Films that contain boron: calculated density of states near the Fermi level and work function

Here we present density of states near the Fermi level and work function for 9 films that contain boron, all calculated with r2SCAN in GPAW 26.7.0. The crystal structures were relaxed beforehand with PBE.

| crystal | crystal structure | film | DOS within 0.2 eV of the Fermi level (states/eV per atom) | work function (eV) |
|---|---|---|---|---|
| Co2MoB4(001) | Immm | 12.4 Å | 0.36 | 5.04 |
| Be2B(311) | antifluorite | 11.0 Å | 0.30 | 4.87 |
| MoB2(11-20) | R-3m | 6.0 Å | 0.42 | 4.81 |
| V2B3(001) | Cmcm | 7.5 Å | 0.37 | 4.73 |
| WB(001) | Cmcm | 10.9 Å | 0.56 | 4.50 |
| B3SbP2(110) | – | 10 Å, Sb at the surface | 0.14 | 4.03 |
| YB4(100) | P4/mbm | 14.2 Å | 0.21 | 3.71 |
| Ta2Nb3B5(001) | – | 8 Å, Ta at the surface | 0.25 | 3.62 |
| MnBe3B2(111) | – | 11 Å, Mn at the surface | 0.37 | 3.59 |

In this table, the density of states near the Fermi level and the work function show no clear relation.